Data for point defects in crystals that contain fluorine: maximum gap near the Fermi level and maximum atomic spin moment

Values of maximum gap near the Fermi level and maximum atomic spin moment are given for 7 point defects in crystals that contain fluorine. They were obtained from r2SCAN+rVV10 calculations run in the unnamed code. Crystal structures were relaxed beforehand with r2SCAN.

| crystal | crystal structure | defect | max. gap near the Fermi level (eV) | max. spin moment of an atom (μB) |
|---|---|---|---|---|
| LiF | rock salt | Li vacancy, cell of 31 atoms | 10.22 | 0.091 |
| ThNa2F6 | P-62m | Na vacancy, cell of 26 atoms | 7.33 | 0.099 |
| Cr2F5 | C2/c | Cr vacancy (4-fold site), cell of 27 atoms | 0.33 | 3.051 |
| Cs2PtCl3F3 | Fmm2 | Cl vacancy (site 2 of 2), cell of 35 atoms | 1.73 | 0.406 |
| MnF2 | P4_2/mnm | Bi-doped, cell of 24 atoms | 1.44 | 4.248 |
| LaLuF6 | P2/m | Hf-doped, cell of 32 atoms | 6.45 | 0.353 |
| ZnF2 | Pbcn | Zn vacancy, cell of 23 atoms | 4.74 | 0.144 |

Crystals with a larger maximum gap near the Fermi level tend to have a smaller maximum atomic spin moment. An exception is Bi-doped MnF2: its maximum gap near the Fermi level is larger than that of the Cr vacancy in Cr2F5 (1.44 eV against 0.33 eV), yet its maximum atomic spin moment is larger (4.248 μB against 3.051 μB).